Here we give calculated shear modulus, Poisson's ratio and volume per atom for 7 crystals that contain chromium. All values come from PET-OMat-S runs in UPET.

| crystal | structure | shear modulus (GPa) | Poisson's ratio | volume per atom (Å³) |
|---|---|---|---|---|
| TaCrN2 | P3m1 | 43 | 0.400 | 11.97 |
| TaNbCrN3 | P3m1 | 104 | 0.327 | 10.15 |
| Zr5CrN6 | Pmmm | 124 | 0.271 | 11.68 |
| CrAlFe2 | Heusler | 107 | 0.267 | 11.33 |
| Cr2AlN | P6_3/mmc | 66 | 0.262 | 11.04 |
| VCr3C4 | Pmmm | 183 | 0.227 | 8.57 |
| CrMo2N3 | Cmc2_1 | 177 | 0.247 | 9.54 |

On the whole, entries whose volume per atom is larger also show a higher Poisson's ratio. Despite a volume per atom of 11.33 Å³, larger than the 10.15 Å³ of TaNbCrN3, CrAlFe2 has a Poisson's ratio of 0.267, which is lower than the 0.327 of TaNbCrN3. Of all entries, TaCrN2 has the highest Poisson's ratio, at 0.400, and VCr3C4 the lowest, at 0.227.